Calculations with TPSS in VASP gave the maximum atomic spin moment, density of states near the Fermi level and degree of spin polarisation near the Fermi level of 9 crystals of space group P4/mmm. The table shows the results. The geometries come from an earlier relaxation with PBE.

```
crystal     max. spin moment of an atom (μB)  DOS within 0.2 eV of the Fermi level (states/eV per atom)  degree of spin polarisation (%)
MnFe6Co                                 2.39                                                       0.67                            17.16
Co5Si3Ge2                               0.76                                                       0.48                            24.44
Mn6GaInC2                               2.75                                                       0.70                            42.69
Fe2Co2NiPt                              2.79                                                       0.81                            63.83
LaYFe2O6                                2.59                                                       0.50                            64.23
La2VCrO6                                2.64                                                       0.29                            71.99
NiSnPF                                  0.77                                                       1.02                            80.74
Pr2VCrO6                                2.61                                                       0.63                            95.81
Sr2TiCrO6                               1.85                                                       0.33                           100.00
```

The maximum atomic spin moment is largest for Fe2Co2NiPt, at 2.79 μB. It is smallest for Co5Si3Ge2, at 0.76 μB. There is no clear trend between the maximum atomic spin moment and the density of states near the Fermi level among these crystals. With 2.64 μB and 2.61 μB, La2VCrO6 and Pr2VCrO6 hardly differ in maximum atomic spin moment. In density of states near the Fermi level they clearly do, with 0.29 states/eV per atom and 0.63 states/eV per atom.